The table lists the band gap, mean nearest-neighbour distance and electron affinity of 16 films that contain nitrogen, calculated at the r2SCAN+D3(BJ) level with the unnamed code.

\begin{tabular}{lrrrrr}
\hline
crystal & crystal structure & film & band gap (eV) & mean nearest-neighbour distance (Å) & electron affinity (eV) \\
\hline
In5AsP3N(010) & Imm2 & 6.1 Å & 0.3 & 2.428 & 4.63 \\
Al2GaInN4(100) & I-4 & 11.3 Å & 0.6 & 1.880 & 4.42 \\
ZnSiN2(11-20) & P3m1 & 4.6 Å & 1.5 & 1.745 & 4.22 \\
Si6As2N4O3(010) & – & 8 Å, As at the surface & 1.3 & 1.712 & 3.89 \\
Si6P2N4O3(010) & – & 8 Å, P at the surface & 1.9 & 1.698 & 3.75 \\
Si3N4(0001) & P6\_3/m & 5.8 Å & 2.8 & 1.653 & 3.55 \\
GaAlN2(100) & P-4m2 & 14.1 Å & 2.6 & 1.880 & 3.25 \\
MgZn2N2(10-11) & P-3m1 & 12.8 Å & 0.7 & 2.056 & 3.19 \\
La4S3N2(100) & Pnnm & 10.2 Å & 1.3 & 2.522 & 3.18 \\
ScAl2InN4(11-20) & P3m1 & 6.6 Å & 1.8 & 1.912 & 3.13 \\
ZnCN2(110) & I-42d & 15.5 Å & 3.4 & 1.399 & 2.86 \\
ScN(001) & rock salt & 4.5 Å & 0.9 & 2.130 & 2.58 \\
CdCN2(11-20) & R-3m & 8.8 Å & 2.6 & 1.486 & 2.54 \\
AlN(11-20) & P6\_3/mmc & 6.6 Å & 2.6 & 1.873 & 2.42 \\
Mg3N2(11-20) & R-3c & 8.1 Å & 0.8 & 2.031 & 2.16 \\
Ca2PN3(001) & Cmce & 11.2 Å & 3.0 & 1.873 & 1.29 \\
\hline
\end{tabular}

The largest band gap in the table, 3.4 eV, belongs to ZnCN2(110), and the smallest, 0.3 eV, to In5AsP3N(010). Crystals with a larger mean nearest-neighbour distance tend to have a smaller band gap. This tendency is not without exceptions. Although GaAlN2(100) has the larger mean nearest-neighbour distance (1.880 Å against 1.712 Å for Si6As2N4O3(010)), its band gap of 2.6 eV is larger than that of Si6As2N4O3(010), 1.3 eV. A comparable exception arises for La4S3N2(100) and Al2GaInN4(100). The larger mean nearest-neighbour distance belongs to La4S3N2(100) (2.522 Å, compared with 1.880 Å for Al2GaInN4(100)), but the band gap of La4S3N2(100), 1.3 eV, is larger than that of Al2GaInN4(100), 0.6 eV. Separating the 3 crystals that contain indium from the rest gives mean band gap values of 0.9 eV and 2.0 eV, respectively. Although Al2GaInN4(100) and Ca2PN3(001) have nearly the same mean nearest-neighbour distance (1.880 Å and 1.873 Å), their band gap differs clearly, at 0.6 eV and 3.0 eV.